## Computed formation energy and density of states near the Fermi level of selected crystals of space group R-3m

Calculations with PBE in GPAW were carried out for 13 crystals of space group R-3m, and the resulting formation energy and density of states near the Fermi level are collected below. The column of mean atomic mass is derived from the chemical formula alone.

```
crystal	mean atomic mass (u)	formation energy (eV/atom)	DOS within 0.2 eV of the Fermi level (states/eV per atom)
CaLi4CdGe2	40.7	-0.3146	0.24
HfWC2	96.6	-0.4920	0.28
Ca2N	31.4	-0.7266	0.30
TiTaC2	63.2	-0.8243	0.30
NiPdSi4	46.2	-0.2458	0.34
NiRuSi4	45.4	-0.3189	0.35
Al2Au3Pd3	120.5	-0.4339	0.35
TiNiSi4	36.5	-0.3393	0.36
Y2AlAg5	93.0	-0.2952	0.58
Hg2TeSe	151.9	-0.0570	0.59
Y4MgScOs2	100.7	-0.0357	0.83
FeNi	57.3	0.0014	0.90
Y4MgScFe2	67.1	0.1872	1.60
```

The formation energy and the density of states near the Fermi level tend to rise together, with a higher formation energy usually accompanied by a higher density of states near the Fermi level. The tendency does not hold for CaLi4CdGe2 compared with Al2Au3Pd3. With formation energy values of −0.3146 eV/atom and −0.4339 eV/atom, their densities of states near the Fermi level are 0.24 states/eV per atom and 0.35 states/eV per atom, so the density of states near the Fermi level of CaLi4CdGe2 is lower. Averaged over the 3 crystals that contain yttrium, the formation energy is −0.0479 eV/atom. For the remaining crystals the average is −0.3751 eV/atom. The highest formation energy in the table is found for Y4MgScFe2 (0.1872 eV/atom), the lowest for TiTaC2 (−0.8243 eV/atom).